# Computed density, net spin moment per atom and mean nearest-neighbour distance for crystals of four elements

Calculated with r2SCAN in VASP 6.6.1, the density, net spin moment per atom and mean nearest-neighbour distance of 7 crystals of four elements are summarized in the following table. The column of mean atomic masses follows from the composition alone and required no calculation.

```
crystal      structure  density (g/cm³)  net moment per atom (μB)  mean nearest-neighbour distance (Å)  mean atomic mass (u)
Fe3CoNi5Pt3       Pmm2           12.447                     1.384                                 2.54                  92.1
Co4NiCu2Pt        P2/m           10.900                     1.064                                 2.49                  77.1
TaFePb2O6        Fm-3m            9.679                     0.500                                 2.16                  74.7
Ba2CoMoO6        Fm-3m            6.673                     0.300                                 2.14                  52.6
V2HgP4O14          P-1            4.182                     0.191                                 1.59                  31.0
FeCo2NiB4         Amm2            7.375                     0.089                                 1.94                  34.5
Nb3Ru3CN5         P4mm            8.712                     0.051                                 2.13                  55.3
```

The mean nearest-neighbour distance ranges from 1.59 Å for V2HgP4O14 to 2.54 Å for Fe3CoNi5Pt3. Across the table, mean nearest-neighbour distance and mean atomic mass broadly rise together. Exceptions do occur. Ba2CoMoO6 has a larger mean nearest-neighbour distance than Nb3Ru3CN5 (2.14 Å against 2.13 Å), yet its mean atomic mass is lower (52.6 u against 55.3 u).